# Point defects in crystals that contain nitrogen: substitution energy, distance to the site's neighbours and change in volume per atom

Calculated data: substitution energy, distance to the site's neighbours and change in volume per atom of 13 point defects in crystals that contain nitrogen. Method: MACE-MPA-0+D3(BJ). Program: MACE.

\begin{tabular}{lrrrrr}
\hline
crystal & crystal structure & defect & substitution energy (eV) & mean distance to neighbours (Å) & change in volume (\%) \\
\hline
YScAlN3 & P3m1 & O-doped, cell of 24 atoms & -3.318 & 2.31 & -0.75 \\
Sc2InN3 & I4/mmm & O-doped, cell of 30 atoms & -3.208 & 2.32 & -0.38 \\
MgSiN2 & Pna2\_1 & Li-doped, cell of 32 atoms & 1.377 & 2.09 & -0.93 \\
Si2GeN4 & Cc & C-doped, cell of 28 atoms & 2.523 & 1.82 & 1.15 \\
GaIn3N4 & P3m1 & O-doped, cell of 32 atoms & -2.632 & 2.23 & 0.35 \\
AlGaIn4N6 & P3m1 & S-doped, cell of 36 atoms & 0.598 & 2.43 & 2.65 \\
Si2N2O & Cmc2\_1 & Ge-doped, cell of 30 atoms & 2.873 & 1.81 & 1.31 \\
CdSiN2 & R3m & Ag-doped, cell of 28 atoms & 0.938 & 2.19 & -1.26 \\
Y3InN4 & R-3m & Zr-doped, cell of 32 atoms & 0.040 & 2.31 & -1.16 \\
Ge3N4 & I-43d & Si-doped, cell of 28 atoms & 2.247 & 2.15 & 6.00 \\
Hf3Si3N8 & R3 & C-doped, cell of 28 atoms & 2.597 & 1.84 & -0.72 \\
Sc3Al2GaN6 & Cm & Hg-doped, cell of 24 atoms & 5.699 & 2.26 & 3.30 \\
Hf3N4 & I-43d & O-doped, cell of 28 atoms & -2.772 & 2.43 & 0.21 \\
\hline
\end{tabular}

For substitution energy, the top value is 5.699 eV, for Hg-doped Sc3Al2GaN6. The bottom value is −3.318 eV, for O-doped YScAlN3. Substitution energy and distance to the site's neighbours tend to move in opposite directions. Where the substitution energy is higher, the distance to the site's neighbours is mostly smaller. An example that breaks the trend is Hg-doped Sc3Al2GaN6, whose substitution energy of 5.699 eV is higher than the 1.377 eV of Li-doped MgSiN2, but whose distance to the site's neighbours of 2.26 Å is larger than the 2.09 Å of Li-doped MgSiN2. Defects: neutral. Reference for exchanged atoms: the pure elements.